# Fermi velocity and minimum optical phonon frequency of crystals of space group P3m1

We calculated the Fermi velocity and minimum optical phonon frequency of 6 crystals of space group P3m1 with PBE in VASP. The results are collected in the table below.

```json
[
  {"crystal": "VWCO", "mean Fermi velocity (×10⁵ m/s)": 1.836, "min. optical phonon at Γ (cm⁻¹)": 87.78},
  {"crystal": "TiTaC", "mean Fermi velocity (×10⁵ m/s)": 2.595, "min. optical phonon at Γ (cm⁻¹)": 161.32},
  {"crystal": "ZrWGe", "mean Fermi velocity (×10⁵ m/s)": 3.590, "min. optical phonon at Γ (cm⁻¹)": 126.88},
  {"crystal": "GaInSbN", "mean Fermi velocity (×10⁵ m/s)": 4.439, "min. optical phonon at Γ (cm⁻¹)": 54.88},
  {"crystal": "PdPtBiSb", "mean Fermi velocity (×10⁵ m/s)": 7.007, "min. optical phonon at Γ (cm⁻¹)": 68.14},
  {"crystal": "GaBSbAs", "mean Fermi velocity (×10⁵ m/s)": 8.453, "min. optical phonon at Γ (cm⁻¹)": 34.00}
]
```

Of all crystals in the table, TiTaC has the highest minimum optical phonon frequency and GaBSbAs the lowest. In general, the Fermi velocity is lower where the minimum optical phonon frequency is higher, although there are exceptions. TiTaC and VWCO do not follow this tendency. TiTaC has the higher minimum optical phonon frequency (161.32 cm⁻¹ against 87.78 cm⁻¹), but its Fermi velocity is higher (2.595 ×10⁵ m/s against 1.836 ×10⁵ m/s).